**Crystals of space group Cm that contain antimony: band gaps**

Calculated band gaps for 12 crystals of space group Cm that contain antimony. Method PBE, program Quantum ESPRESSO. Before the runs, all structures had been relaxed with PBEsol. Note on mean atomic mass: derived from the formula only.

<table>
<tr><th>crystal</th><th>mean atomic mass (u)</th><th>band gap (eV)</th></tr>
<tr><td>Al6Sb3AsP2</td><td>55.34</td><td>0.44</td></tr>
<tr><td>TaIn2SbO8</td><td>55.03</td><td>1.54</td></tr>
<tr><td>Al6Sb3As2P</td><td>59.00</td><td>0.46</td></tr>
<tr><td>Al6SbAsP4</td><td>40.21</td><td>1.11</td></tr>
<tr><td>GaIn4Sb3As2</td><td>104.41</td><td>0.00</td></tr>
<tr><td>Ga3In3Sb2As4</td><td>91.40</td><td>0.00</td></tr>
<tr><td>Ga3In3Sb2N4</td><td>71.10</td><td>0.00</td></tr>
<tr><td>Al6SbAs3P2</td><td>47.53</td><td>1.23</td></tr>
<tr><td>GaAlSb2</td><td>85.06</td><td>0.41</td></tr>
<tr><td>Ga2In4Sb3P3</td><td>88.08</td><td>0.00</td></tr>
<tr><td>K4AgAuSbAs</td><td>82.24</td><td>1.09</td></tr>
<tr><td>In6SbAs4P</td><td>95.11</td><td>0.00</td></tr>
</table>

Similar band gap, different mean atomic mass: Al6SbAsP4 (1.11 eV, 40.21 u) and K4AgAuSbAs (1.09 eV, 82.24 u). Where the band gap is larger, the mean atomic mass is mostly lower. TaIn2SbO8 and Al6SbAsP4 go against the trend. Band gap: 1.54 eV and 1.11 eV. Mean atomic mass: 55.03 u and 40.21 u, so the mean atomic mass of TaIn2SbO8 is higher. Averaged over the 5 crystals that contain gallium, the band gap is 0.08 eV. Over the rest it is 0.84 eV.